# Calculated mean nearest-neighbour distance and density for crystals of space group P4/mmm that contain chlorine

Listed here are 7 crystals of space group P4/mmm that contain chlorine and their mean nearest-neighbour distance and density, each value calculated by GPAW with PBEsol. Some of these crystals exist only on paper, and calculations of this kind do not show which ones can be made.

| crystal | mean nearest-neighbour distance (Å) | density (g/cm³) |
|---|---|---|
| CsAgCl2 | 3.13 | 4.155 |
| NaAgICl | 2.89 | 4.736 |
| RbSn2PCl6 | 2.86 | 3.140 |
| Cs2LiSbCl6 | 2.82 | 3.537 |
| Rb2LiInCl6 | 2.65 | 3.111 |
| Na2AlTlCl6 | 2.65 | 2.729 |
| Cu4BN2Cl | 1.87 | 5.734 |

CsAgCl2 has the largest mean nearest-neighbour distance at 3.13 Å. Cu4BN2Cl has the smallest mean nearest-neighbour distance at 1.87 Å. Sorting by density gives no clear trend in mean nearest-neighbour distance.